Table of point defects in crystals that contain tungsten with distance to the site's neighbours and density of states near the Fermi level

We tabulate the distance to the site's neighbours and density of states near the Fermi level for 8 point defects in crystals that contain tungsten. Every entry was calculated. The method is r2SCAN+D3(BJ), and the program is the unnamed code.

```
crystal,crystal structure,defect,mean distance to neighbours (Å),DOS within 0.4 eV of the Fermi level (states/eV per atom)
Ta2W2TeS7,P3m1,"Bi-doped, cell of 36 atoms",3.104,0.296
Hf3W3Sb2,R32,12.5% Ge,2.893,0.506
TaW3Te2S6,P3m1,"As-doped, cell of 36 atoms",2.763,0.246
ReW3SeS7,P3m1,"Te-doped, cell of 36 atoms",2.706,0.213
TaWMoS6,P3m1,"Te-doped, cell of 36 atoms",2.705,0.238
NbWSeS3,Cm,"Br-doped, cell of 24 atoms",2.622,0.364
TaWSe2S2,P3m1,12.5% As,2.601,0.340
NbW2Se2S4,Cm,25% Al,2.504,0.325
```

Of all crystals here, Hf3W3Sb2 with 12.5% Ge has the highest density of states near the Fermi level. Its value is 0.506 states/eV per atom. The lowest density of states near the Fermi level is that of Te-doped ReW3SeS7, at 0.213 states/eV per atom. No clear link between the distance to the site's neighbours and the density of states near the Fermi level appears in this table.